We calculated the mean nearest-neighbour distance and shear modulus of 11 crystals that contain indium with PET-OMat-S+D3(BJ), using UPET 0.3.1. The results are collected in the table.

```
crystal	mean nearest-neighbour distance (Å)	shear modulus (GPa)
In2PBr (Pmn2_1)	2.673	11
AlGa2In3Se4S2 (Cm)	2.478	15
GaIn2N3 (Immm)	2.215	105
In3BN4 (Cmc2_1)	1.855	71
In2TeS (P3m1)	2.702	14
InTe (P-6m2)	2.824	13
Sc6Ga2InN9 (P-31m)	2.188	112
Ga3InSe4 (Cm)	2.495	18
Al2In4Se3S3 (Cm)	2.545	17
Al3Ga4InN8 (R-3m)	2.088	142
ScInN2 (C2)	2.251	111
```

Crystals with a larger mean nearest-neighbour distance mostly had a lower shear modulus, though not in every case. Sc6Ga2InN9 and In3BN4 went against the tendency. The mean nearest-neighbour distance was larger for Sc6Ga2InN9 (2.188 Å) than for In3BN4 (1.855 Å), while the shear modulus of Sc6Ga2InN9 (112 GPa) was higher than that of In3BN4 (71 GPa). Al3Ga4InN8 came out with the highest shear modulus, 142 GPa, while In2PBr had the lowest shear modulus, 11 GPa.